Table of longitudinal speed of sound, transverse speed of sound, volume per atom and minimum optical phonon frequency for crystals of space group Pm-3m

Calculated longitudinal speed of sound, transverse speed of sound, volume per atom and minimum optical phonon frequency for 13 crystals of space group Pm-3m. Method MACE-MPA-0, program MACE 0.3.16.

| crystal | longitudinal speed of sound (km/s) | transverse speed of sound (km/s) | volume per atom (Å³) | min. optical phonon at Γ (cm⁻¹) |
|---|---|---|---|---|
| Ti4C3N | 10.66 | 6.48 | 10.017 | 231 |
| Ti3TaC4 | 8.94 | 5.45 | 10.427 | 183 |
| Cr3AlN | 7.34 | 3.50 | 11.277 | 80 |
| Ta3WC4 | 6.68 | 3.62 | 10.976 | 42 |
| AlNi3C | 6.41 | 3.17 | 10.690 | 54 |
| ZnFe3N | 5.96 | 3.23 | 10.726 | 110 |
| Ca3GaO | 5.54 | 3.17 | 22.235 | 92 |
| Y3MgO | 5.36 | 3.06 | 22.752 | 113 |
| La3ScN | 3.95 | 2.29 | 27.553 | 56 |
| Ba4Se3O | 3.92 | 2.26 | 34.121 | -141 |
| La3YN | 3.77 | 2.16 | 28.586 | 60 |
| Ba3SnO | 3.64 | 2.10 | 33.157 | 45 |
| Zn3PbTe4 | 3.18 | 1.69 | 27.439 | -60 |

The highest longitudinal speed of sound belongs to Ti4C3N (10.66 km/s) and the lowest to Zn3PbTe4 (3.18 km/s). Crystals with a higher transverse speed of sound mostly have a higher longitudinal speed of sound as well. Ta3WC4 vs Cr3AlN: the transverse speed of sound of Ta3WC4 is higher (3.62 km/s vs 3.50 km/s), its longitudinal speed of sound lower (6.68 km/s vs 7.34 km/s). Contrary to the trend. Phonon table: frequencies listed as negative are imaginary. Any imaginary frequency means the structure is unstable in this form.